## Exercise on crystals of space group Pm that contain phosphorus: lattice parameter b and Young's modulus

The table below lists the lattice parameter b and Young's modulus of 11 crystals of space group Pm that contain phosphorus, all calculated with PBE in VASP.

```
crystal,b (Å),Young's modulus (GPa)
Al3BP2N2,3.377,182.96
Al4AsP3,3.927,103.31
Al2Ga3InP6,3.942,113.97
Al2AsP,3.972,108.87
AlGaSbP,4.149,84.59
Al3GaSb2AsP,4.186,87.05
Al2In2SbAs2P,4.239,77.41
AlIn3As3P,4.252,75.98
AlInSbP,4.290,72.57
Al2In2Sb2AsP,4.326,67.75
In4Sb2AsP,4.490,54.04
```

No crystal in the table exceeds Al3BP2N2 in Young's modulus (182.96 GPa), and none falls below In4Sb2AsP (54.04 GPa). Crystals with a larger lattice parameter b mostly have a lower Young's modulus, although this is a tendency rather than a strict rule.

Compare Al2Ga3InP6 with Al4AsP3. Although Al2Ga3InP6 has the larger lattice parameter b of the two (3.942 Å against 3.927 Å), its Young's modulus of 113.97 GPa is higher than the 103.31 GPa of Al4AsP3. The 6 crystals that contain antimony have a mean Young's modulus of 73.90 GPa, the others one of 117.02 GPa.